Poisson's ratio, elastic constant C33 and transverse speed of sound of crystals that contain copper

We calculated the Poisson's ratio, elastic constant C33 and transverse speed of sound of 11 crystals that contain copper with MACE-MPA-0, using MACE. The results are summarized in the table.

<table>
<tr><th>crystal</th><th>Poisson's ratio</th><th>C33 (GPa)</th><th>transverse speed of sound (km/s)</th></tr>
<tr><td>Ni5CuSe6 (R-3)</td><td>0.411</td><td>157.0</td><td>1.652</td></tr>
<tr><td>NbCu5 (R-3c)</td><td>0.381</td><td>219.0</td><td>2.136</td></tr>
<tr><td>LuInCu2O4 (P-3m1)</td><td>0.363</td><td>271.1</td><td>2.279</td></tr>
<tr><td>CuPdIr4 (P4/mmm)</td><td>0.368</td><td>212.6</td><td>1.936</td></tr>
<tr><td>AlCu (NiAs type)</td><td>0.307</td><td>238.5</td><td>3.090</td></tr>
<tr><td>Hf2InCuO6 (R3)</td><td>0.342</td><td>162.8</td><td>2.456</td></tr>
<tr><td>AlCd2CuSe4 (I-4)</td><td>0.345</td><td>57.9</td><td>1.839</td></tr>
<tr><td>In2CuGeO6 (P-6m2)</td><td>0.385</td><td>167.5</td><td>2.406</td></tr>
<tr><td>Cu5Pt (P-3m1)</td><td>0.331</td><td>245.4</td><td>2.295</td></tr>
<tr><td>AlCuSn2O6 (R3)</td><td>0.327</td><td>228.6</td><td>3.226</td></tr>
<tr><td>Fe5CuRh4 (P4/m)</td><td>0.382</td><td>200.2</td><td>2.258</td></tr>
</table>

The Poisson's ratio is highest for Ni5CuSe6 and lowest for AlCu, with values of 0.411 and 0.307. In most cases, a crystal whose Poisson's ratio is higher has a lower transverse speed of sound.

The trend does not hold for In2CuGeO6 and AlCd2CuSe4. Although In2CuGeO6 has a higher Poisson's ratio (0.385 versus 0.345), its transverse speed of sound is higher, at 2.406 km/s compared with 1.839 km/s. The 3 crystals that contain aluminium have a mean Poisson's ratio of 0.326, while the others have a mean of 0.370.